# Crystals that contain phosphorus, calculated mean nearest-neighbour distance and density

Listed below are the mean nearest-neighbour distance and density of 6 crystals that contain phosphorus. All values were obtained from calculations with PBEsol in GPAW.

| crystal | structure | mean nearest-neighbour distance (Å) | density (g/cm³) |
|---|---|---|---|
| In2BiP | P3m1 | 2.640 | 6.3 |
| TaNbP2 | Fmm2 | 2.521 | 9.0 |
| GaInAsP | I2_12_12_1 | 2.450 | 5.0 |
| ZnSnAsP | Cc | 2.422 | 5.1 |
| Li2Fe2SbP | P4mm | 2.420 | 5.1 |
| CuP2 | P2_1/c | 2.215 | 4.4 |

The lowest density is obtained for CuP2, with 4.4 g/cm³, and the highest for TaNbP2, with 9.0 g/cm³. A larger mean nearest-neighbour distance tends to go with a higher density in this table. This does not hold for GaInAsP and Li2Fe2SbP. The mean nearest-neighbour distance of GaInAsP is larger (2.450 Å against 2.420 Å), but its density is lower (5.0 g/cm³ against 5.1 g/cm³).